## Results for point defects in crystals that contain indium: maximum gap near the Fermi level, distance to the site's neighbours and change in volume per atom

This table gives calculated values of the maximum gap near the Fermi level, distance to the site's neighbours and change in volume per atom for 14 point defects in crystals that contain indium. All values come from PBE+D3(BJ) calculations run in GPAW.

```
crystal	crystal structure	defect	max. gap near the Fermi level (eV)	mean distance to neighbours (Å)	change in volume (%)
GaIn3Se2S2	P3m1	Al-doped, −3% biaxial strain in the (0001) plane, cell of 32 atoms	1.225	2.4914	0.1
InS	P6_3/mmc	Si-doped, cell of 32 atoms	0.592	2.3156	-1.5
GaIn3Se3S	P3m1	Te-doped, cell of 32 atoms	0.503	2.7966	2.4
GaInTeSe	R3m	As-doped, −2.4% biaxial strain in the (0001) plane, cell of 28 atoms	0.481	2.5966	-2.3
InSe	P6_3/mmc	S-doped, cell of 32 atoms	0.462	2.5514	-0.6
GaInS2	R3m	Sn-doped, cell of 28 atoms	0.432	2.6906	2.6
GaInSeS	R3m	Cd-doped, cell of 28 atoms	0.427	2.6122	-1.0
In4Se3S	P3m1	I-doped, cell of 32 atoms	0.406	2.9706	2.7
Ga3InSe4	P3m1	Sn-doped, cell of 32 atoms	0.325	2.6589	-0.1
GaInSe2	P-6m2	Mg-doped, cell of 32 atoms	0.298	2.5656	0.3
Ga2In2TeSe3	P3m1	I-doped, cell of 32 atoms	0.297	2.9611	1.8
In2SeS	P-6m2	6.25% Si, +0.8% biaxial strain in the (0001) plane	0.293	2.4424	-0.8
Ga3InSe2S2	P3m1	As-doped, cell of 32 atoms	0.247	2.4151	-0.5
GaIn3Se4	Pm	16.7% Sn	0.203	2.7307	0.8
```

If you sort the crystals by change in volume per atom, the maximum gap near the Fermi level column shows no clear pattern. Of all crystals in the table, Al-doped GaIn3Se2S2 has the largest maximum gap near the Fermi level (1.225 eV), and GaIn3Se4 with 16.7% Sn has the smallest maximum gap near the Fermi level (0.203 eV).